## Computed values: work function and density of states near the Fermi level of films with (100) faces

SIESTA was used with WC to calculate the work function and density of states near the Fermi level of 7 films with (100) faces. The table gives the results. The geometries were not relaxed in these runs. They had been relaxed with PBE before.

\begin{tabular}{lrrrr}
\hline
crystal & crystal structure & film & work function (eV) & DOS within 0.2 eV of the Fermi level (states/eV per atom) \\
\hline
Ti2N(100) & rutile & 12.4 Å & 2.448 & 0.9 \\
NbMo2(100) & Fmmm & 4.8 Å & 3.226 & 1.3 \\
VNi3(100) & I4/mmm & 5.3 Å & 4.281 & 1.5 \\
NbGa3(100) & I4/mmm & 5.7 Å & 4.289 & 0.7 \\
Nb2AsP(100) & Imm2 & 5.1 Å & 4.312 & 0.8 \\
WSiGe(100) & I4mm & 8.2 Å & 4.726 & 0.6 \\
FeCoB2(100) & Pmn2\_1 & 4.5 Å & 5.008 & 0.7 \\
\hline
\end{tabular}

Crystals with a higher density of states near the Fermi level mostly have a smaller work function. VNi3(100) and Ti2N(100) break the tendency. With 1.5 states/eV per atom, the density of states near the Fermi level of VNi3(100) is higher than the 0.9 states/eV per atom of Ti2N(100). Its work function, 4.281 eV, is larger than the 2.448 eV of Ti2N(100). FeCoB2(100) has the largest work function in the table, at 5.008 eV. Ti2N(100) has the smallest, at 2.448 eV.